## Crystals that contain lead: mean nearest-neighbour distance and density

The mean nearest-neighbour distance and density of 19 crystals that contain lead are shown below. They were computed with GPAW at the PBEsol level. The column for mean atomic mass is taken from the formula of each crystal. It is not a calculated result.

| crystal | mean nearest-neighbour distance (Å) | density (g/cm³) | mean atomic mass (u) |
|---|---|---|---|
| Pb5Bi (R32) | 3.461 | 11.558 | 207 |
| SnPb3Te4 (Pm-3m) | 3.195 | 7.959 | 156 |
| CdPbTeSe (Amm2) | 2.823 | 7.677 | 132 |
| Sn4PbTe4Se (I4/mmm) | 3.088 | 6.930 | 127 |
| HgPbS2 (R-3m) | 2.802 | 8.570 | 118 |
| Li2SnPbI6 (P4/mmm) | 3.314 | 3.930 | 110 |
| GePbAs2 (R3m) | 2.600 | 6.479 | 107 |
| Zn2SnPbSb2As2 (C2) | 2.558 | 6.199 | 106 |
| NiCu2Pb (Heusler) | 2.645 | 11.451 | 98 |
| HfSn2Pb3O9 (Cmmm) | 2.168 | 9.567 | 79 |
| ZrHfPb2O6 (P4/mmm) | 2.235 | 9.201 | 78 |
| Si4Ge6SnPb (C222) | 2.463 | 5.057 | 73 |
| ZrRuPb2O6 (Fm-3m) | 2.144 | 8.978 | 70 |
| TiPbS3 (P4mm) | 2.394 | 5.095 | 70 |
| TiSnPb2O6 (I4mm) | 2.073 | 8.706 | 68 |
| SiPbC2 (P3m1) | 1.975 | 7.721 | 65 |
| ZrTi2PbS6 (P4/mmm) | 2.511 | 5.012 | 59 |
| Si4GePb2C5 (Cm) | 1.991 | 6.489 | 55 |
| Ba2CaTi4PbO12 (I4/mmm) | 2.117 | 6.168 | 45 |

Crystals with a larger mean nearest-neighbour distance mostly have a higher mean atomic mass as well. Compare ZrTi2PbS6 and HfSn2Pb3O9. The mean nearest-neighbour distance is 2.511 Å for ZrTi2PbS6 and 2.168 Å for HfSn2Pb3O9. The mean atomic mass is 59 u for ZrTi2PbS6 and 79 u for HfSn2Pb3O9. So ZrTi2PbS6 has the larger mean nearest-neighbour distance but the lower mean atomic mass.